Using UPET, the volume per atom and density of the 8 crystals that contain barium collected in this table were computed with PET-MAD-S 1.6. The mean atomic mass is not a calculated result but follows directly from the chemical formula.

```
crystal             structure  mean atomic mass (u)  volume per atom (Å³)  density (g/cm³)
BaNaF3       cubic perovskite                    43                14.837            4.864
Ba3NiO4                I4/mmm                    67                17.285            6.420
Ba3GaN3                P6_3/m                    75                22.718            5.469
Ba3ZrTi2O9               Amm2                    50                13.516            6.085
BaSrF4                   R-3m                    50                17.986            4.631
Ba2SrPt3Sb3               R32                   146                28.976            8.359
BaCd2As2                P-3m1                   102                27.685            6.142
BaSr2Pt3Sb3               R32                   140                28.131            8.284
```

There is a general tendency for the mean atomic mass to be higher where the volume per atom is larger. An exception is BaNaF3: its volume per atom (14.837 Å³) is larger than that of Ba3ZrTi2O9 (13.516 Å³), yet its mean atomic mass, 43 u, is lower than that of Ba3ZrTi2O9 (50 u). Splitting the table into the 3 crystals that contain strontium and the rest gives mean values of volume per atom of 25.031 Å³ and 19.208 Å³, respectively. Of all entries, Ba3ZrTi2O9 has the smallest volume per atom at 13.516 Å³, whereas Ba2SrPt3Sb3 reaches 28.976 Å³, the largest volume per atom listed.